### Calculated values of formation energy, density of states near the Fermi level and mean nearest-neighbour distance for crystals that contain aluminium

We calculated the formation energy, density of states near the Fermi level and mean nearest-neighbour distance of 9 crystals that contain aluminium with revTPSS in VASP. The table reports the results. The column of mean atomic masses is taken from the formulas rather than computed.

```
crystal	structure	formation energy (eV/atom)	DOS within 0.2 eV of the Fermi level (states/eV per atom)	mean atomic mass (u)	mean nearest-neighbour distance (Å)
Al4NiPtRu2	R-3m	-0.779	0.4	70.5	2.5154
Zr2AlC	P6_3/mmc	-0.764	0.3	55.4	2.4773
AlGaIr2	P4/mmm	-0.706	0.4	120.3	2.5978
V2AlC	P6_3/mmc	-0.584	0.5	35.2	2.1853
AlGaCo2	P4/mmm	-0.497	0.5	53.6	2.4478
TiAl	P4/mmm	-0.426	0.9	37.4	2.8028
AlMo	Cmmm	-0.128	0.5	61.5	2.6810
Ca3Al	Fm-3m	-0.029	0.7	36.8	3.4240
AlSb	Cmcm	0.006	0.3	74.4	2.7962
```

The mean nearest-neighbour distance is largest for Ca3Al (3.4240 Å). It is smallest for V2AlC (2.1853 Å). Where the mean nearest-neighbour distance is larger, the formation energy is usually higher too. One exception is Al4NiPtRu2. Its mean nearest-neighbour distance of 2.5154 Å exceeds the 2.1853 Å of V2AlC, but its formation energy (-0.779 eV/atom) is lower than that of V2AlC (-0.584 eV/atom). Similar mean nearest-neighbour distances need not mean similar formation energies. For TiAl and AlSb the mean nearest-neighbour distance is 2.8028 Å and 2.7962 Å, while the formation energy is -0.426 eV/atom and 0.006 eV/atom.